## Distance to the site's neighbours and change in volume per atom across point defects in crystals that contain carbon

Values for distance to the site's neighbours and change in volume per atom of 19 point defects in crystals that contain carbon come from PBEsol calculations run in Quantum ESPRESSO.

```
crystal    crystal structure                                             defect  mean distance to neighbours (Å)  change in volume (%)
TiC              zinc blende                                              25% N                             1.99                 −2.56
Nb5C2N3                P-6m2                                             20% Ti                             2.19                 −1.61
MoC                  WC type                                           5.56% Mn                             2.12                 −1.18
ZrHfSeC                  R3m  14.3% P, −2.4% biaxial strain in the (0001) plane                             2.70                 −0.84
Zr3C2                   R-3c                                           16.7% Hf                             2.29                 −0.70
TaVC2               I4_1/amd                          W-doped, cell of 32 atoms                             2.15                 −0.56
ZrSiC2                  P3m1                                            4.17% N                             2.03                 −0.40
GaMo2C              P6_3/mmc                                            6.25% W                             2.10                  0.02
Hf6C5N                  C2/m                                           8.33% Zr                             2.31                  0.32
CaCd2C3N6               C2/m                                            5.56% O                             1.22                  1.45
Ti2Si3C5                 R3m                                             25% In                             2.17                  2.26
Hf4CN3                  R-3m                                            16.7% B                             2.33                  2.40
Si6SnC7                  R3m                                           16.7% Ga                             2.01                  2.48
HfNbCN                  P3m1                          S-doped, cell of 36 atoms                             2.39                  2.54
MgAl2C2                P-3m1                         Sn-doped, cell of 30 atoms                             2.21                  3.22
CO2                 P4_12_12                                              25% B                             1.46                  5.02
Si4Ge3C                  R3m                                             25% In                             2.64                  6.30
SiC                       Cm                                           16.7% Sb                             2.12                  6.64
NbC                rock salt                                             25% Si                             2.31                 12.57
```

The distance to the site's neighbours ranges from 1.22 Å for CaCd2C3N6 with 5.56% O to 2.70 Å for ZrHfSeC with 14.3% P. Here the change in volume per atom and the distance to the site's neighbours look unrelated.